**Change in volume per atom and distance to the site's neighbours of point defects in crystals that contain tellurium**

Below are change in volume per atom and distance to the site's neighbours of 8 point defects in crystals that contain tellurium. The values come from MACE-MPA-0 calculations run in MACE 0.3.16.

| crystal | crystal structure | defect | change in volume (%) | mean distance to neighbours (Å) |
|---|---|---|---|---|
| GaIn2Te3 | P-3m1 | 12.5% Sn | 0.5 | 3.14 |
| Zn6TeSeS4 | P3m1 | Sb-doped, cell of 36 atoms | 2.2 | 2.84 |
| GaInTe2 | R-3m | 25% As | −7.0 | 2.80 |
| HgTe | P3_221 | V-doped, cell of 24 atoms | −2.8 | 2.75 |
| CdHg3Te4 | P-43m | 25% As | −6.0 | 2.67 |
| Cd3TeSe2 | P3m1 | As-doped, cell of 24 atoms | −1.6 | 2.61 |
| CdHgTeS | P-4m2 | 25% Ga | −1.5 | 2.54 |
| Ba2CuTeO2 | P4/mmm | Bi-doped, cell of 24 atoms | 7.1 | 2.36 |

Distance to the site's neighbours is largest for GaIn2Te3 with 12.5% Sn, at 3.14 Å, and smallest for Bi-doped Ba2CuTeO2, at 2.36 Å. Within these crystals, change in volume per atom says little about distance to the site's neighbours.